For 9 crystals that contain selenium, we calculate the density and band gap with PBE, running the calculations in VASP 6.6.1, and collect the results in the table below. One column, the mean atomic mass, stands apart: the formula determines it, not the calculations.

| crystal | structure | density (g/cm³) | band gap (eV) | mean atomic mass (u) |
|---|---|---|---|---|
| InMoSe3 | P-6m2 | 5.43 | 0.35 | 90 |
| Nb2PdSe5 | P4/mmm | 7.70 | 0.00 | 86 |
| ZnBe2Se3 | P3m1 | 4.56 | 2.35 | 53 |
| Si2Se | Pm | 3.04 | 0.26 | 45 |
| BiSe3 | Fm-3m | 7.94 | 0.00 | 111 |
| Te3Se | P6_3/mmc | 6.66 | 0.00 | 115 |
| SnPb5Se6 | Pm | 7.57 | 0.11 | 136 |
| GeSn5Se6 | P4/mmm | 5.83 | 0.27 | 95 |
| CdSe4 | P-3m1 | 6.01 | 0.14 | 86 |

Sort the crystals by band gap, and their densities mostly run the other way. The trend does not hold for InMoSe3 and Si2Se. The band gap of InMoSe3 (0.35 eV) exceeds that of Si2Se (0.26 eV), while the density of InMoSe3 (5.43 g/cm³) is higher than the 3.04 g/cm³ of Si2Se.

Measured band gaps are usually larger than those that PBE predicts.